Table of band gap, ionisation energy and electron affinity: films with (11-20) faces

Calculated values of band gap, ionisation energy and electron affinity follow for 8 films with (11-20) faces. Method: PBE. Program: GPAW.

| crystal | crystal structure | film | band gap (eV) | ionisation energy (eV) | electron affinity (eV) |
|---|---|---|---|---|---|
| CaHCl(11-20) | P6_3/mmc | 7.7 Å | 3.34 | 5.055 | 1.718 |
| SiGe(11-20) | wurtzite | 3.9 Å, H-capped | 2.96 | 5.531 | 2.574 |
| Zn2CdTe3(11-20) | P3m1 | 8.9 Å | 1.58 | 5.285 | 3.708 |
| Al2AsP(11-20) | R3m | 17.9 Å | 1.02 | 5.440 | 4.420 |
| Al5Ga5Sb4As6(11-20) | – | 10 Å, Sb at the surface | 0.44 | 4.459 | 4.020 |
| Ga2BiSb(11-20) | R3m | 8.9 Å | 0.36 | 4.115 | 3.752 |
| CrAuO2(11-20) | R-3m | 4.6 Å | 0.18 | 4.453 | 4.274 |
| GeSn2Pb(11-20) | P3m1 | 4.6 Å | 0.16 | 4.303 | 4.141 |

At the top of the range in electron affinity stands Al2AsP(11-20), with 4.420 eV. At the bottom stands CaHCl(11-20), with 1.718 eV. Crystals with a larger band gap mostly have a smaller electron affinity. Al2AsP(11-20) goes against this. Its band gap is larger than that of Ga2BiSb(11-20) (1.02 eV against 0.36 eV), yet its electron affinity is larger (4.420 eV against 3.752 eV).